# Table of band gap and density for crystals that contain thallium

For 15 crystals that contain thallium, the band gap and density given here were calculated with PBEsol, using the unnamed code.

<table>
<tr><th>crystal</th><th>structure</th><th>band gap (eV)</th><th>density (g/cm³)</th></tr>
<tr><td>Rb2LiTlF6</td><td>Fm-3m</td><td>3.57</td><td>5.4</td></tr>
<tr><td>Na2GaTlF6</td><td>Fm-3m</td><td>3.39</td><td>4.2</td></tr>
<tr><td>TlCl</td><td>rock salt</td><td>2.09</td><td>6.3</td></tr>
<tr><td>Rb2TlRhF6</td><td>Fm-3m</td><td>1.89</td><td>5.3</td></tr>
<tr><td>TlBr</td><td>CsCl type</td><td>1.59</td><td>7.9</td></tr>
<tr><td>TlSnI3</td><td>Cmcm</td><td>1.37</td><td>6.1</td></tr>
<tr><td>TlPO4</td><td>Cmcm</td><td>0.88</td><td>6.3</td></tr>
<tr><td>TlZnBr3</td><td>cubic perovskite</td><td>0.29</td><td>6.2</td></tr>
<tr><td>TlInTe2</td><td>I4/mcm</td><td>0.27</td><td>7.6</td></tr>
<tr><td>TlBiTe2</td><td>R-3m</td><td>0.20</td><td>8.2</td></tr>
<tr><td>TlBiSe2</td><td>R-3m</td><td>0.07</td><td>8.3</td></tr>
<tr><td>Lu2Tl</td><td>P6_3/mmc</td><td>0.00</td><td>12.0</td></tr>
<tr><td>Nb3Tl</td><td>Pm-3n</td><td>0.00</td><td>10.9</td></tr>
<tr><td>TlSe</td><td>I4/mcm</td><td>0.00</td><td>8.6</td></tr>
<tr><td>Tl5Te3</td><td>I4/mcm</td><td>0.00</td><td>9.5</td></tr>
</table>

Crystals with a larger band gap mostly have a lower density. Not every pair follows the pattern. For TlBr and TlZnBr3, the band gaps are 1.59 eV and 0.29 eV, so TlBr has the larger band gap, yet the densities are 7.9 g/cm³ and 6.2 g/cm³, and the density of TlBr is the higher one. The tendency is broken again by TlCl and TlSnI3. With 2.09 eV, the band gap of TlCl is larger than the 1.37 eV of TlSnI3, whereas its density is higher, at 6.3 g/cm³ compared with 6.1 g/cm³. Among the 3 crystals that contain fluorine, the band gap averages 2.95 eV, while the others average 0.56 eV.

With PBEsol, the calculated band gaps tend to be smaller than those found by measurement.